Minimum direct gaps of crystals of space group Pmm2 that contain phosphorus: calculated values

Below, 8 crystals of space group Pmm2 that contain phosphorus are listed together with their minimum direct gaps, which were obtained from PBEsol calculations in FLEUR MaX-R8.1. The structures used here had been relaxed beforehand with PBE. The values of mean atomic mass were obtained from the formula, not from the calculations. It should be kept in mind that the possibility of making all of these crystals is not shown by such calculations. Some of them exist only on paper.

```json
[
  {"crystal": "AlInSbP", "minimum direct gap (eV)": 0.16, "mean atomic mass (u)": 74},
  {"crystal": "AlGaSbP", "minimum direct gap (eV)": 0.28, "mean atomic mass (u)": 62},
  {"crystal": "Ga4As3P", "minimum direct gap (eV)": 0.40, "mean atomic mass (u)": 67},
  {"crystal": "Al4SbAsP2", "minimum direct gap (eV)": 0.65, "mean atomic mass (u)": 46},
  {"crystal": "Al4SbAs2P", "minimum direct gap (eV)": 0.74, "mean atomic mass (u)": 51},
  {"crystal": "AlInAsP", "minimum direct gap (eV)": 0.81, "mean atomic mass (u)": 62},
  {"crystal": "Al4As3P", "minimum direct gap (eV)": 1.34, "mean atomic mass (u)": 45},
  {"crystal": "Al3InAsP3", "minimum direct gap (eV)": 1.46, "mean atomic mass (u)": 45}
]
```

The smallest minimum direct gap was calculated for AlInSbP and the largest for Al3InAsP3, with values of 0.16 eV and 1.46 eV respectively. Where the mean atomic mass is higher, the minimum direct gap is mostly smaller. One exception is given by AlInAsP, whose mean atomic mass (62 u) is higher than that of Al4SbAsP2 (46 u) while its minimum direct gap (0.81 eV) is larger than that of Al4SbAsP2 (0.65 eV). The 4 crystals that contain antimony have a mean minimum direct gap of 0.46 eV. For the others, the mean is 1.00 eV.